**Volume per atom and elastic constant C44 of crystals of two elements**

Here we compare volume per atom and elastic constant C44 for 17 crystals of two elements. The values come from calculations with PET-MAD-S 1.6, run in UPET.

<table>
<tr><th>crystal</th><th>structure</th><th>volume per atom (Å³)</th><th>C44 (GPa)</th></tr>
<tr><td>YAs</td><td>rock salt</td><td>24.65</td><td>40.1</td></tr>
<tr><td>LiMg7</td><td>Im-3m</td><td>22.00</td><td>42.2</td></tr>
<tr><td>Cd2C</td><td>antifluorite</td><td>16.51</td><td>23.9</td></tr>
<tr><td>BeSe</td><td>wurtzite</td><td>17.26</td><td>43.8</td></tr>
<tr><td>KB6</td><td>Pm-3m</td><td>10.68</td><td>73.5</td></tr>
<tr><td>YPt2</td><td>cubic Laves</td><td>18.57</td><td>86.7</td></tr>
<tr><td>GeSn3</td><td>P-4m2</td><td>32.29</td><td>26.9</td></tr>
<tr><td>Si11Sn</td><td>P3m1</td><td>21.27</td><td>41.5</td></tr>
<tr><td>IrMo7</td><td>Pm-3</td><td>15.54</td><td>73.3</td></tr>
<tr><td>LaSn3</td><td>Cu3Au type</td><td>27.17</td><td>24.9</td></tr>
<tr><td>WP</td><td>I4_1md</td><td>14.45</td><td>106.7</td></tr>
<tr><td>LaMg2</td><td>cubic Laves</td><td>28.00</td><td>17.9</td></tr>
<tr><td>TaAs</td><td>I4_1md</td><td>17.33</td><td>81.9</td></tr>
<tr><td>GeTe</td><td>R3m</td><td>27.85</td><td>31.6</td></tr>
<tr><td>RbI3</td><td>I4/mmm</td><td>43.32</td><td>1.9</td></tr>
<tr><td>MgSc</td><td>CsCl type</td><td>23.35</td><td>56.8</td></tr>
<tr><td>YIn</td><td>CsCl type</td><td>26.48</td><td>41.0</td></tr>
</table>

At the top of the range is WP, with the highest elastic constant C44: 106.7 GPa. At the bottom is RbI3, with 1.9 GPa. Crystals with a higher elastic constant C44 mostly have a smaller volume per atom. The trend is not strict. MgSc goes against this. Its elastic constant C44 is higher than that of Cd2C, 56.8 GPa against 23.9 GPa. Yet its volume per atom is larger: 23.35 Å³ against 16.51 Å³.